## Table of formation energy and band gap for crystals that contain magnesium

This table contains formation energy and band gap of 9 crystals that contain magnesium, computed at the PBEsol level with GPAW 26.7.0. The mean atomic mass is derived from the chemical formula rather than from the calculations.

| crystal | formation energy (eV/atom) | band gap (eV) | mean atomic mass (u) |
|---|---|---|---|
| Mg4HfGeO8 (P3m1) | -2.5700 | 3.48 | 34.02 |
| Mg6WSO12 (R-3) | -2.3215 | 2.96 | 27.69 |
| Mg4Si2GeSnN8 (P1) | -0.8911 | 2.79 | 28.55 |
| Mg2Sn2SeS3 (Cm) | -0.8800 | 0.73 | 57.65 |
| MgZnSnSe4 (Aem2) | -0.6466 | 1.16 | 74.90 |
| MgHg5Te3Se3 (P3m1) | -0.3231 | 0.00 | 137.25 |
| Mg4ZnSb (R-3m) | -0.1490 | 0.00 | 47.39 |
| Mg3Ag (P6_3/mmc) | -0.1280 | 0.00 | 45.20 |
| MgZnAg2H6 (Fm-3m) | 0.4395 | 0.00 | 31.15 |

At the top of the range in formation energy stands MgZnAg2H6 with 0.4395 eV/atom. At the bottom stands Mg4HfGeO8 with -2.5700 eV/atom. Crystals with a higher formation energy mostly have a smaller band gap. One exception is given by MgZnSnSe4 and Mg2Sn2SeS3, with values of formation energy of -0.6466 eV/atom and -0.8800 eV/atom and values of band gap of 1.16 eV and 0.73 eV. Here the crystal with the higher formation energy, MgZnSnSe4, has the larger band gap. Among the listed crystals, 3 contain zinc. Their mean formation energy is -0.1187 eV/atom, compared with -1.1856 eV/atom for the rest. Values of band gap of 2.79 eV for Mg4Si2GeSnN8 and 0.73 eV for Mg2Sn2SeS3 are found, despite nearly equal values of formation energy of -0.8911 eV/atom and -0.8800 eV/atom. The band gaps from PBEsol are usually smaller than the measured values.